### Table of density and mean nearest-neighbour distance for crystals with the rock-salt structure

For 16 crystals with the rock-salt structure, the table gives the density and mean nearest-neighbour distance as calculated with PET-MAD-S 1.6 in UPET.

```
crystal	density (g/cm³)	mean nearest-neighbour distance (Å)
AlN	4.13	2.019
HfN	13.75	2.265
NaH	1.46	2.392
VP	4.88	2.407
TiSi	3.90	2.528
GaAs	6.37	2.662
GeAs	6.32	2.686
BeTe	5.85	2.687
ZrAs	6.76	2.733
TlF	8.61	2.782
LaS	5.55	2.947
CaSe	3.77	2.972
BiTe	8.30	3.229
KBr	2.73	3.306
RbCl	2.78	3.307
LaBi	7.84	3.328
```

In the table, LaBi has the largest mean nearest-neighbour distance, at 3.328 Å, and AlN has the smallest mean nearest-neighbour distance, at 2.019 Å. Sorting by the mean nearest-neighbour distance does not give any clear pattern in the density.